Calculated minimum direct gaps of 15 crystals of two elements. Method PBE0@PBE, program GPAW. Geometries come from a relaxation with PBE. Mean atomic mass comes from the formula alone.

```
crystal          minimum direct gap (eV)  mean atomic mass (u)
CdF2 (fluorite)                    6.303                 50.14
Au2S (Pn-3m)                       3.555                142.00
GaP (wurtzite)                     2.695                 50.35
Ta2O5 (Pmmn)                       5.355                 63.13
SiO2 (I4_1/amd)                    9.322                 20.03
SiO2 (I-42d)                       8.306                 20.03
WO3 (P-42_1m)                      3.385                 57.96
HfS2 (I-42d)                       4.398                 80.87
SiO2 (rutile)                      7.913                 20.03
Ag2S (Pn-3m)                       3.312                 82.60
Al2Se3 (Cc)                        3.650                 58.18
MgTe (P6_3mc)                      3.798                 75.95
SnO2 (Cc)                          4.577                 50.24
CdTe (wurtzite)                    1.987                120.00
CdS (NiAs type)                    2.049                 72.23
```

Mean atomic mass tends to fall as minimum direct gap rises in this table. An exception is HfS2: its minimum direct gap is larger than that of GaP (4.398 eV against 2.695 eV), yet its mean atomic mass is higher (80.87 u against 50.35 u). A further exception: although the minimum direct gap of Au2S (3.555 eV) is larger than that of CdS (2.049 eV), the mean atomic mass of Au2S (142.00 u) is higher than that of CdS (72.23 u). For the 3 crystals that contain silicon, the mean minimum direct gap is 8.514 eV, compared with 3.755 eV for the rest. SiO2 (I4_1/amd) tops the table in minimum direct gap with 9.322 eV, and CdTe comes last with 1.987 eV.